Band gaps of crystals of space group P3m1

The table lists the band gaps of 10 crystals of space group P3m1, calculated with r2SCAN in the unnamed code. Before these calculations, each structure was relaxed with PBE. No calculation enters the mean atomic mass, which follows from the formula.

```
crystal	band gap (eV)	mean atomic mass (u)
YScInN3	1.6	48.5
CsKPtC2	1.3	78.2
ZrCdSeC	1.1	73.7
Al3Ga4InAs8	0.8	67.1
AlGa4In3As8	0.2	78.1
CoNiRuGe6	0.0	72.7
TiSi3SnC3	0.0	35.9
CaTiTeO2	0.0	49.5
AuGe2SbTe5	0.0	122.4
Mn3TeS2	0.0	59.4
```

- Mean atomic mass and band gap show no clear relation in this table.
- CsKPtC2 and AlGa4In3As8 have nearly the same mean atomic mass (78.2 u and 78.1 u) but clearly different band gap: 1.3 eV against 0.2 eV.
- Averaged over the 3 crystals that contain tellurium, the band gap is 0.0 eV. The remaining crystals average 0.7 eV.